Band gap and volume per atom of crystals that contain zinc: calculated values

The table below lists the band gap and volume per atom of 15 crystals that contain zinc, as they were calculated with PBEsol in VASP 6.6.1.

```
crystal            band gap (eV)  volume per atom (Å³)
ZnCdSnTe3 (P3m1)             0.5                  34.9
HgZnTe2 (P6_3mc)             0.0                  31.2
ZnSnPb3S5 (I4mm)             0.3                  24.0
ZnCd6S7 (Cm)                 1.1                  23.9
MgZn2HgS4 (P3m1)             1.0                  21.5
ZnRuAs2 (R3m)                0.0                  21.0
YZnPt (I4mm)                 0.0                  18.6
Ti2ZnPt (P4/mmm)             0.0                  15.1
V6Zn2SeC (P4/mmm)            0.0                  14.8
NbZn2BiN4 (Pm)               0.8                  13.1
V2ZnO6 (C2)                  2.5                  13.1
Zn2Ga2CdO6 (R3m)             0.2                  11.8
Zn3In2Si3N8 (Pm)             0.7                  11.6
ZnCoO2 (Cm)                  0.0                  11.5
Ti2ZnNiO6 (R3)               1.2                  10.0
```

Between the band gap and the volume per atom, no clear relation could be made out for these crystals. The 4 crystals that contain oxygen had a mean volume per atom of 11.6 Å³, the others one of 20.9 Å³.